**Formation energy, density and lattice parameter c for a set of crystals of space group P3m1 that contain fluorine**

For 7 crystals of space group P3m1 that contain fluorine, the formation energy, density and lattice parameter c were calculated with WC, using SIESTA, and are given in the following table.

```
crystal   formation energy (eV/atom)  density (g/cm³)  c (Å)
CuBiNF                       −0.2480            7.466   6.76
CsHfTlF6                     −3.4125            6.658   4.79
InCuNF                       −0.5414            5.753   5.46
CsRbHfF6                     −3.7085            5.343   4.82
CsKHfF6                      −3.6930            4.966   4.79
AlCuNF                       −1.3851            4.369   5.56
ScCuNF                       −1.5774            4.064   5.58
```

The 3 crystals that contain caesium have a mean lattice parameter c of 4.80 Å. For the remaining crystals the mean is 5.84 Å. A higher formation energy goes, as a rule, with a larger lattice parameter c. Of InCuNF and ScCuNF, it is InCuNF that has the higher formation energy (−0.5414 eV/atom, against −1.5774 eV/atom for ScCuNF). Its lattice parameter c, however, is smaller: 5.46 Å against 5.58 Å.